The table below lists the outward shift of the neighbours and maximum shift of a host atom of 8 point defects in crystals that contain nitrogen, all calculated with MACE-MPA-0+D3(BJ) in MACE 0.3.16.

| crystal | crystal structure | defect | mean outward shift of neighbours (Å) | max. shift of a host atom (Å) |
|---|---|---|---|---|
| BN | – | N vacancy, sheet, cell of 31 atoms | -0.08 | 0.08 |
| Si3N4 | P6_3/m | N vacancy (site 1 of 2), cell of 27 atoms | -0.08 | 0.08 |
| Sc3AlN4 | C2/m | Al-on-Sc antisite (site 2 of 2), cell of 32 atoms | -0.07 | 0.09 |
| InAlN2 | P3m1 | In vacancy (site 1 of 3), cell of 35 atoms | -0.07 | 0.13 |
| Al3InN4 | P-43m | In vacancy, cell of 31 atoms | 0.03 | 0.05 |
| YScAlN3 | P3m1 | Al vacancy, cell of 23 atoms | 0.14 | 0.21 |
| ScInN2 | Pmn2_1 | Sc vacancy, cell of 31 atoms | 0.22 | 0.26 |
| Mg4Si2GeSnN8 | P1 | Mg-on-Si antisite (site 2 of 2), cell of 32 atoms | 0.25 | 0.27 |

As a general pattern, the maximum shift of a host atom tends to be larger where the outward shift of the neighbours is larger. Some crystals may not follow it. Exceptions do occur, such as the In vacancy in Al3InN4 compared with the N vacancy in BN. With 0.03 Å against -0.08 Å, the In vacancy in Al3InN4 has the larger outward shift of the neighbours, but its maximum shift of a host atom (0.05 Å) is smaller than that of the N vacancy in BN (0.08 Å).